This table reports calculated substitution energy and density of states near the Fermi level for 8 carbon-doped crystals. The calculations used r2SCAN+rVV10 in the unnamed code.

\begin{tabular}{lrrrr}
\hline
crystal & crystal structure & defect & substitution energy (eV) & DOS within 0.4 eV of the Fermi level (states/eV per atom) \\
\hline
MgB2 & P6/mmm & C-doped, cell of 72 atoms & 0.1 & 0.21 \\
Hf5N4 & R-3m & C-doped, cell of 36 atoms & 1.2 & 0.39 \\
HfTi2N3 & P2/m & C-doped, cell of 24 atoms & 1.6 & 0.38 \\
Fe2B & I4/mcm & C-doped, cell of 24 atoms & 1.8 & 0.46 \\
Hf3ZnN & Cmcm & C-doped, cell of 30 atoms & 1.9 & 0.54 \\
Ni2B & I4/mcm & C-doped, cell of 24 atoms & 2.3 & 0.61 \\
W2N3 & P6\_3/mmc & C-doped, cell of 40 atoms & 2.4 & 0.36 \\
Ge2Sb2Te5 & P-3m1 & C-doped, cell of 36 atoms & 4.3 & 0.25 \\
\hline
\end{tabular}

The substitution energy ranges from 0.1 eV for C-doped MgB2 to 4.3 eV for C-doped Ge2Sb2Te5. Within the present data, the density of states near the Fermi level gives no clear indication of the substitution energy.

All defects are taken as neutral. Their energies are given for atoms exchanged with the pure elements.